Using MACE-MPA-0 as implemented in MACE, we computed the bulk modulus and Debye temperature of 11 crystals that contain sulfur. The table below summarizes these values.

```
crystal,structure,bulk modulus (GPa),elastic Debye temperature (K)
LaLuTl2S4,C2/m,33,200.73
Cd6TeSe4S,Cm,40,172.78
PdS,P4_2/m,114,283.11
HfTiSn2S8,C2/m,46,275.86
LiY3Se2S3,P-62m,38,139.26
NaLiTa2S6,Cmmm,71,329.70
Ca2CdHgS4,P3m1,40,154.14
CdSnTeS,R3m,33,124.75
AlAgSeS,R3m,46,182.43
HfSnSe2S2,P1,49,199.89
Mg4TeS3,Amm2,48,267.12
```

Of all the entries, NaLiTa2S6 reaches the highest Debye temperature, 329.70 K, whereas CdSnTeS shows the lowest, 124.75 K. There is a broad tendency for the bulk modulus to be higher in crystals whose Debye temperature is higher. An exception is LaLuTl2S4: its Debye temperature is higher than that of Cd6TeSe4S (200.73 K against 172.78 K), yet its bulk modulus is lower (33 GPa against 40 GPa). The comparison of HfTiSn2S8 with HfSnSe2S2 departs from the tendency as well, since HfTiSn2S8 has the higher Debye temperature, 275.86 K compared with 199.89 K, while its bulk modulus is lower, at 46 GPa against 49 GPa. For the 3 crystals that contain cadmium, the mean Debye temperature comes to 150.56 K, against 234.76 K for all others.